Computed effective electron mass and formation energy of crystals that contain oxygen

WC calculations with SIESTA were performed for 14 crystals that contain oxygen, and the resulting effective electron mass and formation energy are given in the table. Unlike the other quantities, the mean atomic mass is fixed by the chemical formula and requires no calculation.

```json
[
  {"crystal": "Ag3AsO3 (R3c)", "electron mass (mₑ)": 1.225, "mean atomic mass (u)": 63.79, "formation energy (eV/atom)": -0.51},
  {"crystal": "Cu4SiCO6 (C2)", "electron mass (mₑ)": 0.922, "mean atomic mass (u)": 32.52, "formation energy (eV/atom)": -0.98},
  {"crystal": "BaAg2O2 (I4_1/amd)", "electron mass (mₑ)": 0.820, "mean atomic mass (u)": 77.01, "formation energy (eV/atom)": -1.24},
  {"crystal": "TiSnPb2O6 (R3m)", "electron mass (mₑ)": 0.348, "mean atomic mass (u)": 67.70, "formation energy (eV/atom)": -1.95},
  {"crystal": "ZrSnPb2O6 (Pmm2)", "electron mass (mₑ)": 0.339, "mean atomic mass (u)": 72.03, "formation energy (eV/atom)": -2.03},
  {"crystal": "Li3AlGa2SO5 (P1)", "electron mass (mₑ)": 0.378, "mean atomic mass (u)": 24.94, "formation energy (eV/atom)": -2.05},
  {"crystal": "Zr2SnPb3O9 (Pm)", "electron mass (mₑ)": 0.611, "mean atomic mass (u)": 71.12, "formation energy (eV/atom)": -2.22},
  {"crystal": "ScGa2InO6 (R3)", "electron mass (mₑ)": 0.290, "mean atomic mass (u)": 39.52, "formation energy (eV/atom)": -2.29},
  {"crystal": "Ca2TiPbO6 (Fm-3m)", "electron mass (mₑ)": 0.368, "mean atomic mass (u)": 43.12, "formation energy (eV/atom)": -2.47},
  {"crystal": "HfTiPb2O6 (R3m)", "electron mass (mₑ)": 0.933, "mean atomic mass (u)": 73.68, "formation energy (eV/atom)": -2.59},
  {"crystal": "Zr2HfTiSO7 (C2)", "electron mass (mₑ)": 0.859, "mean atomic mass (u)": 46.07, "formation energy (eV/atom)": -3.09},
  {"crystal": "Sr2ScTaO6 (Pmm2)", "electron mass (mₑ)": 0.435, "mean atomic mass (u)": 49.71, "formation energy (eV/atom)": -3.46},
  {"crystal": "Zr2HfTiO8 (C222)", "electron mass (mₑ)": 0.782, "mean atomic mass (u)": 44.73, "formation energy (eV/atom)": -3.48},
  {"crystal": "HfO2 (P2_1/c)", "electron mass (mₑ)": 1.270, "mean atomic mass (u)": 70.16, "formation energy (eV/atom)": -3.70}
]
```

Within this table, the effective electron mass shows no systematic dependence on the mean atomic mass. The effective electron masses range from 0.290 mₑ for ScGa2InO6 to 1.270 mₑ for HfO2. Similar mean atomic masses are obtained for Zr2SnPb3O9 and HfO2 (71.12 u against 70.16 u), whereas their effective electron masses are clearly distinct (0.611 mₑ against 1.270 mₑ).